Each of the 14 crystals that contain phosphorus below appears with its mean nearest-neighbour distance, minimum direct gap and formation energy. The values come from calculations with optB88-vdW in SIESTA.

| crystal | structure | mean nearest-neighbour distance (Å) | minimum direct gap (eV) | formation energy (eV/atom) |
|---|---|---|---|---|
| La2BeP2Te | P-6m2 | 2.521 | 1.71 | −1.0104 |
| Zn2AlPN4 | I-4 | 1.803 | 3.53 | −1.0378 |
| ScZn2PN4 | I-4 | 1.832 | 3.29 | −1.0885 |
| AlGa3AsP3 | Cm | 2.411 | 1.25 | −0.4746 |
| AlGaInP3 | P3m1 | 2.433 | 0.77 | −0.4248 |
| CdGeP2 | I-42d | 2.442 | 0.41 | −0.0841 |
| AlGa2P3 | P6_3mc | 2.399 | 1.50 | −0.5170 |
| CaCdPF | P4/nmm | 2.556 | 1.31 | −1.9562 |
| B6AsP5 | Cm | 1.993 | 1.39 | −0.3880 |
| Al6AsP5 | Cm | 2.406 | 1.97 | −0.7293 |
| Ni2P2Se3S3 | R3 | 2.235 | 0.52 | −0.2322 |
| Ga3InAsP3 | Cm | 2.435 | 0.58 | −0.3421 |
| AlGaIn4P6 | P3m1 | 2.497 | 0.47 | −0.3053 |
| KInP2S7 | C2 | 2.237 | 1.83 | −0.7534 |

Zn2AlPN4 has the largest minimum direct gap in the table, 3.53 eV, and CdGeP2 the smallest, 0.41 eV. Crystals with a larger minimum direct gap tend to have a lower formation energy. One exception involves Al6AsP5 and CaCdPF. Although Al6AsP5 has the larger minimum direct gap, with 1.97 eV against 1.31 eV, its formation energy of −0.7293 eV/atom is higher than that of CaCdPF, −1.9562 eV/atom. Of the crystals in the table, 5 contain gallium. Their mean minimum direct gap is 0.91 eV, against 1.77 eV for the remainder. Calculations of this kind do not show whether all of these crystals can be made, and some of them exist only on paper.